# Table of computed density and minimum optical phonon frequency for crystals that contain phosphorus

We report the density and minimum optical phonon frequency of 13 crystals that contain phosphorus. Every value results from a calculation with PBEsol in VASP 6.6.1.

| crystal | density (g/cm³) | min. optical phonon at Γ (cm⁻¹) |
|---|---|---|
| In8As5P3 (Amm2) | 5.298 | 45.6 |
| Al2SbAs2P (Cm) | 3.962 | 65.5 |
| AgPO3 (R-3) | 5.922 | 83.5 |
| CuGeP2 (I-42d) | 4.473 | 98.2 |
| SrRh2P2 (I4/mmm) | 6.617 | 99.0 |
| Ba2LaPO6 (Fm-3m) | 6.533 | 116.1 |
| Al2GaP2N (Cm) | 3.350 | 116.5 |
| CuPN2 (I-42d) | 5.374 | 118.7 |
| SrFe2P2 (I4/mmm) | 5.473 | 128.3 |
| MgGePN (P3m1) | 3.529 | 135.7 |
| YPtP (half-Heusler) | 8.675 | 138.2 |
| TaP (I4_1md) | 11.379 | 143.4 |
| Al4PN3 (Amm2) | 2.974 | 144.8 |

The table spans density values between 2.974 g/cm³, for Al4PN3, and 11.379 g/cm³, for TaP. In this set, the minimum optical phonon frequency does not follow the density in any evident way. For the 3 entries that contain aluminium, the average density comes to 3.429 g/cm³, while the remaining entries average 6.327 g/cm³. In8As5P3 and CuPN2 show that a similar density (5.298 g/cm³, 5.374 g/cm³) does not imply a similar minimum optical phonon frequency (45.6 cm⁻¹, 118.7 cm⁻¹).